Calculated change in volume per atom, maximum gap near the Fermi level and distance to the site's neighbours for point defects in crystals that contain carbon

We calculated the change in volume per atom, maximum gap near the Fermi level and distance to the site's neighbours of 8 point defects in crystals that contain carbon with PBEsol, using the unnamed plane-wave code, and the results are collected in the table.

| crystal | crystal structure | defect | change in volume (%) | max. gap near the Fermi level (eV) | mean distance to neighbours (Å) |
|---|---|---|---|---|---|
| Si4SnC5 | Cm | Ga-doped, cell of 50 atoms | -1.1 | 0.9 | 2.0361 |
| Sc4C3 | I-43d | Cd-doped, cell of 28 atoms | 0.2 | 0.3 | 2.3087 |
| TiSiC2 | R3m | Hf-doped, −1% biaxial strain in the (0001) plane, cell of 64 atoms | 0.4 | 1.2 | 2.1065 |
| Si3SnC4 | P3m1 | B-doped, −1.5% biaxial strain in the (0001) plane, cell of 32 atoms | 0.9 | 0.9 | 1.9431 |
| SiC | R3m | 4.17% B | 0.9 | 1.0 | 1.9458 |
| CuBC4N4 | P-43m | P-doped, cell of 40 atoms | 2.6 | 2.8 | 1.5445 |
| HfSiC2 | P3m1 | P-doped, cell of 36 atoms | 2.9 | 1.0 | 2.4101 |
| AgCSN | Pnnm | Te-doped, cell of 32 atoms | 4.1 | 2.0 | 2.0315 |

Of all the crystals listed, Te-doped AgCSN has the largest change in volume per atom (4.1 %) and Ga-doped Si4SnC5 the smallest (-1.1 %). The change in volume per atom and the maximum gap near the Fermi level tend to move together. A larger change in volume per atom usually comes with a larger maximum gap near the Fermi level, but not in every case. The tendency does not always hold. For B-doped Si3SnC4 the change in volume per atom is 0.9 %, for Hf-doped TiSiC2 it is 0.4 %. The maximum gap near the Fermi level of B-doped Si3SnC4 is 0.9 eV, which is smaller than the 1.2 eV of Hf-doped TiSiC2. If we separate out the 5 crystals that contain silicon, their mean change in volume per atom is 0.8 %, against 2.3 % for the rest.